Oxygen vacancies in crystals that contain oxygen: defect formation energy and gap between filled and empty levels

For 10 oxygen vacancies in crystals that contain oxygen, the defect formation energy and gap between filled and empty levels listed here were obtained from calculations with r2SCAN, carried out in VASP.

| crystal | crystal structure | defect | defect formation energy (eV) | gap between filled and empty levels (eV) |
|---|---|---|---|---|
| NbAlO4 | Pbcn | O vacancy (next to 1 Al and 2 Nb), cell of 47 atoms | 6.6 | 0.14 |
| Mg3Zn5O8 | Pm | O vacancy (site 3 of 8), cell of 31 atoms | 5.9 | 1.50 |
| TiZnO3 | R-3 | O vacancy, cell of 39 atoms | 5.5 | 1.53 |
| Sr2HfSnO6 | C2/m | O vacancy (4-fold site), cell of 29 atoms | 5.2 | 3.03 |
| K4Br2O | I4/mmm | O vacancy, cell of 34 atoms | 5.0 | 0.31 |
| K2WO4 | C2/m | O vacancy (site 1 of 3), cell of 27 atoms | 5.0 | 2.95 |
| MgZn5O6 | Cm | O vacancy (site 3 of 6), cell of 35 atoms | 4.7 | 2.16 |
| Na2Zn2O3 | P2_1/c | O vacancy (3-fold site), cell of 27 atoms | 4.0 | 2.04 |
| CaSO4 | Cmcm | O vacancy (site 1 of 2), cell of 47 atoms | 3.2 | 6.11 |
| WO3 | P4/ncc | O vacancy (next to 1 W), cell of 31 atoms | 0.6 | 0.00 |

The gap between filled and empty levels ranges from 0.00 eV for the O vacancy in WO3 to 6.11 eV for the O vacancy in CaSO4. No clear relation between the gap between filled and empty levels and the defect formation energy can be discerned in this table. Defect energies are stated for neutral defects, with atoms exchanged with the pure elements.